### Crystals that contain vanadium: net spin moment per atom and density of states near the Fermi level

For this part of the report, 7 crystals that contain vanadium were calculated with LDA in GPAW with local orbitals, and their net spin moment per atom and density of states near the Fermi level are given in the table. The crystal structures used here had been relaxed beforehand with rev-vdW-DF2. The mean atomic mass followed from the formula and was therefore not one of the calculated results.

| crystal | net moment per atom (μB) | mean atomic mass (u) | DOS within 0.2 eV of the Fermi level (states/eV per atom) |
|---|---|---|---|
| HfVPtSe6 (P3m1) | 0.13 | 99.8 | 0.372 |
| V2Ge2Te5 (P-3m1) | 0.45 | 98.3 | 0.877 |
| VPtSnSe6 (P3m1) | 0.14 | 93.2 | 0.390 |
| HfVTe2S2 (P2/m) | 0.19 | 91.5 | 0.662 |
| ZrVPtSe6 (P3m1) | 0.13 | 90.1 | 0.397 |
| HfVSe2S2 (P3m1) | 0.17 | 75.2 | 0.371 |
| VSn2S6 (P-3m1) | 0.11 | 53.4 | 0.334 |

The highest density of states near the Fermi level in the table was found for V2Ge2Te5, at 0.877 states/eV per atom, while the lowest density of states near the Fermi level was that of VSn2S6, at 0.334 states/eV per atom. I found that a larger net spin moment per atom usually went together with a higher density of states near the Fermi level. An exception to this was HfVSe2S2: its net spin moment per atom (0.17 μB) was larger than that of ZrVPtSe6 (0.13 μB), but its density of states near the Fermi level (0.371 states/eV per atom) was lower than that of ZrVPtSe6 (0.397 states/eV per atom). Averaged over the 4 crystals that contain selenium, the density of states near the Fermi level was 0.383 states/eV per atom. For the other crystals it was 0.624 states/eV per atom. Calculations like these said nothing about whether the crystals can all be made. Some of them have never been more than paper structures.